### Crystals of space group I4/mmm that contain fluorine: lattice parameter a and density

This table gives calculated values of the lattice parameter a and density for 11 crystals of space group I4/mmm that contain fluorine, obtained with r2SCAN+rVV10 in the unnamed code.

```
crystal       a (Å)  density (g/cm³)
ZnPb2F6        3.95             8.13
CrIn2F4        4.00             5.02
Sr2Ti2Bi2OF2   4.09             6.86
In2CdF4        4.39             5.43
In2NiF4        3.99             5.39
MnIn2F4        4.18             5.06
PaNa3F8        5.39             4.81
Sr2Ti2As2OF2   4.02             5.02
In2FeF4        4.03             5.25
Sr2Ti2Sb2OF2   4.09             5.41
Sr2Ti2P2OF2    3.99             4.25
```

Sorted by lattice parameter a, the crystals show no systematic order in density. ZnPb2F6 and In2NiF4 have nearly the same lattice parameter a (3.95 Å and 3.99 Å) but clearly different densities (8.13 g/cm³ and 5.39 g/cm³). In the series Sr2Ti2P2OF2 4.25 g/cm³, Sr2Ti2As2OF2 5.02 g/cm³, Sr2Ti2Sb2OF2 5.41 g/cm³, Sr2Ti2Bi2OF2 6.86 g/cm³, one element is replaced at each step by the next element down its group, and the density increases every time.